Here you find 7 films with (11-20) faces. For each of them, the surface energy and mean nearest-neighbour distance were calculated with r2SCAN+SOC in the unnamed plane-wave code, and the table shows the results.

```
crystal,crystal structure,film,surface energy (J/m²),mean nearest-neighbour distance (Å)
BaPdAs(11-20),P-6m2,8.6 Å,0.850,2.73
Zr2S(11-20),CdI2 type,10.6 Å,1.757,2.55
Si6GeC(11-20),R3m,5.5 Å,1.268,2.16
SrAlGe(11-20),P-6m2,12.9 Å,0.839,2.78
BaAgP(11-20),P6_3/mmc,4.4 Å,0.745,2.70
KYF4(11-20),R-3m,8.1 Å,0.469,2.25
Ga4BSb2As3(11-20),R3m,8.0 Å,0.614,2.39
```

The mean nearest-neighbour distance and the surface energy vary here without any evident relation to each other. The highest surface energy in the table belongs to Zr2S(11-20) and the lowest surface energy to KYF4(11-20).